Using the unnamed code with r2SCAN, we obtained the change in volume per atom and distance to the site's neighbours of 18 point defects in crystals that contain indium, listed below.

\begin{tabular}{lrrrr}
\hline
crystal & crystal structure & defect & change in volume (\%) & mean distance to neighbours (Å) \\
\hline
Al6InSb7 & R3m & 3.57\% Si & -0.896 & 2.4797 \\
BaIn9Ir2 & P6/mmm & Zn-doped, cell of 24 atoms & -1.240 & 3.0368 \\
Al2In2PN3 & Cm & O-doped, cell of 32 atoms & 1.115 & 1.8353 \\
CuInS2 & I-42d & 25\% Mo & 4.480 & 2.2983 \\
Ga7InAs8 & Cm & Se-doped, cell of 32 atoms & 1.066 & 2.5995 \\
InS & Pnnm & Mn-doped, cell of 32 atoms & -2.429 & 2.5073 \\
In7As4P3 & R3 & Ge-doped, cell of 28 atoms & 0.102 & 2.5993 \\
InN & wurtzite & 25\% Pb & 5.820 & 2.2903 \\
ScInN2 & R-3m & 7.69\% Ti, +1.6\% biaxial strain in the (0001) plane & -0.387 & 2.2354 \\
Ga2InAs3 & Cm & 12.5\% Sn, +0.8\% biaxial strain in the (10-10) plane & 2.101 & 2.6518 \\
In4CuAg3Te8 & P-4 & Ge-doped, cell of 32 atoms & -0.415 & 2.7694 \\
In2AsP & P3m1 & Pb-doped, cell of 36 atoms & 1.478 & 2.7585 \\
Ga6InSb5As2 & R3m & 20\% Se & -0.853 & 2.5577 \\
Sc2InN3 & P-3m1 & Cd-doped, cell of 48 atoms & 0.278 & 2.3824 \\
Nb3In & Pm-3n & Ti-doped, cell of 32 atoms & -0.080 & 3.0869 \\
AlIn6As7 & Cm & Ti-doped, cell of 28 atoms & -0.692 & 2.5244 \\
MgIn7 & Fm-3m & Ca-doped, cell of 32 atoms & 0.891 & 3.3609 \\
Ti2InN & P6\_3/mmc & Hf-doped, cell of 32 atoms & 1.183 & 2.1818 \\
\hline
\end{tabular}

- Among these crystals, Ca-doped MgIn7 has the largest distance to the site's neighbours (3.3609 Å) and O-doped Al2In2PN3 the smallest (1.8353 Å).
- No clear trend links the distance to the site's neighbours to the change in volume per atom within this table.
- The 5 crystals that contain nitrogen have a mean distance to the site's neighbours of 2.1850 Å, compared with 2.7100 Å for the rest.